# Crystals of space group I-4m2 that contain phosphorus: density and mean nearest-neighbour distance

11 crystals of space group I-4m2 that contain phosphorus listed. Their density and mean nearest-neighbour distance were calculated with PET-MAD-S 1.6+D3(BJ), run in UPET. The mean atomic mass column comes from the formula, not from the calculations.

| crystal | mean atomic mass (u) | density (g/cm³) | mean nearest-neighbour distance (Å) |
|---|---|---|---|
| Al2BAsP2 | 34 | 3.127 | 2.23 |
| Al2GaP3 | 36 | 2.976 | 2.36 |
| Al5As3P2 | 42 | 3.239 | 2.41 |
| Al2InP3 | 44 | 3.318 | 2.40 |
| Al3Sb2P | 59 | 3.805 | 2.53 |
| Ga3In2P5 | 59 | 4.481 | 2.40 |
| Ga3SbP2 | 65 | 4.832 | 2.42 |
| In5AsP4 | 77 | 4.962 | 2.55 |
| GaIn2As2P | 80 | 5.266 | 2.51 |
| In5SbP4 | 82 | 5.045 | 2.58 |
| In3As2P | 88 | 5.365 | 2.59 |

Mean nearest-neighbour distance runs from 2.23 Å for Al2BAsP2 up to 2.59 Å for In3As2P. Most crystals here follow one pattern. The higher the mean atomic mass, the larger the mean nearest-neighbour distance. A few break it. One case that does not fit: Ga3In2P5 against Al5As3P2. The mean atomic mass of Ga3In2P5 is higher (59 u against 42 u). Its mean nearest-neighbour distance is smaller (2.40 Å against 2.41 Å).